Calculated minimum optical phonon frequency, transverse speed of sound, Young's modulus and Poisson's ratio are given for 12 crystals that contain nickel, using SevenNet-0 as implemented in SevenNet 0.13.0.

| crystal | min. optical phonon at Γ (cm⁻¹) | transverse speed of sound (km/s) | Young's modulus (GPa) | Poisson's ratio |
|---|---|---|---|---|
| CoNi8 (I4/mmm) | 174 | 2.997 | 216 | 0.3385 |
| NiPt2Ru (P4/mmm) | 37 | 2.150 | 204 | 0.3576 |
| FeNi3B4 (Cm) | 105 | 3.014 | 178 | 0.3844 |
| VCo2NiSi2 (Pmc2_1) | 94 | 2.776 | 143 | 0.3742 |
| Zr3NiSi4 (Pm) | 89 | 3.126 | 142 | 0.3318 |
| Fe2Ni5Cu (Pmmm) | 118 | 2.429 | 140 | 0.3600 |
| Fe2Co3Ni3 (P4mm) | 115 | 2.248 | 121 | 0.3686 |
| FeCoNiPt (Pmmm) | 62 | 1.861 | 114 | 0.3285 |
| FeNiPt (P3m1) | 66 | 1.737 | 114 | 0.4083 |
| HfCo2NiSi4 (Pm) | 85 | 2.373 | 113 | 0.3755 |
| Fe5Ni3 (C222) | 95 | 2.222 | 111 | 0.3537 |
| Ni2BiSb (P-6m2) | 82 | 1.657 | 76 | 0.3784 |

No clear relation between Poisson's ratio and Young's modulus is apparent in this table. We find the lowest Poisson's ratio for FeCoNiPt, 0.3285, and the highest for FeNiPt, 0.4083.